The following 9 crystals of space group P4/mmm that contain oxygen were calculated with SCAN in VASP. The table gives their net spin moment per atom, degree of spin polarisation near the Fermi level and density of states near the Fermi level. The crystal structures were relaxed with r2SCAN before these calculations. The mean atomic mass is computed from the formula and is not an output of the calculations.

| crystal | net moment per atom (μB) | mean atomic mass (u) | degree of spin polarisation (%) | DOS within 0.2 eV of the Fermi level (states/eV per atom) |
|---|---|---|---|---|
| Ca2TiVO6 | 0.10 | 27.5 | 99 | 0.178 |
| CaCrO2 | 0.85 | 31.0 | 17 | 0.201 |
| CaNiO2 | 0.13 | 32.7 | 58 | 0.484 |
| LaTiAl2O6 | 0.10 | 33.7 | 100 | 0.128 |
| LaAl2FeO6 | 0.50 | 34.5 | 99 | 0.095 |
| Sr2TiVO6 | 0.10 | 37.0 | 100 | 0.183 |
| Ba2TiVO6 | 0.10 | 46.9 | 100 | 0.188 |
| Ba2NbFeO6 | 0.47 | 51.9 | 56 | 0.150 |
| NbFePb2O6 | 0.48 | 65.9 | 62 | 0.117 |

There is an inverse tendency: where the degree of spin polarisation near the Fermi level is higher, the net spin moment per atom is usually smaller. Compare LaAl2FeO6 and CaNiO2: the degree of spin polarisation near the Fermi level is 99 % for LaAl2FeO6 and 58 % for CaNiO2, so LaAl2FeO6 has the higher degree of spin polarisation near the Fermi level. Its net spin moment per atom is nevertheless larger, at 0.50 μB against 0.13 μB. LaTiAl2O6 and LaAl2FeO6 have nearly the same degree of spin polarisation near the Fermi level (100 % and 99 %) but clearly different net spin moment per atom (0.10 μB and 0.50 μB).

Calculations of this kind do not show whether all of these crystals can be made. Some of them exist only on paper.